**Results for copper-doped crystals: gap between filled and empty levels and substitution energy**

Calculations with PBEsol in CP2K give the gap between filled and empty levels and substitution energy of 6 copper-doped crystals, collected in the table.

```
crystal      crystal structure                                                               defect  gap between filled and empty levels (eV)  substitution energy (eV)
PbF2                      Immm  Cu-doped, +1.6% biaxial strain in the (110) plane, cell of 24 atoms                                       2.0                     3.287
Zr2HfSnS2O6               Fmm2                                           Cu-doped, cell of 24 atoms                                       0.8                     8.762
HfO2                    Pca2_1                                           Cu-doped, cell of 24 atoms                                       0.3                    11.698
Mg2HgTe2Se               I-4m2                                           Cu-doped, cell of 30 atoms                                       0.0                     0.777
CdHg4Te5                 I-4m2                                           Cu-doped, cell of 30 atoms                                       0.0                     0.591
Sc2CdS4                 spinel                                           Cu-doped, cell of 28 atoms                                       0.0                     1.362
```

A larger gap between filled and empty levels mostly goes with a higher substitution energy. Compared with Cu-doped HfO2, Cu-doped PbF2 has a larger gap between filled and empty levels, 2.0 eV against 0.3 eV, and nevertheless a lower substitution energy, 3.287 eV against 11.698 eV. Among these crystals, the substitution energy of Cu-doped HfO2 is highest, at 11.698 eV. That of Cu-doped CdHg4Te5 is lowest, at 0.591 eV.

Only neutral defects are treated, with energies computed for exchange of atoms with the pure elements.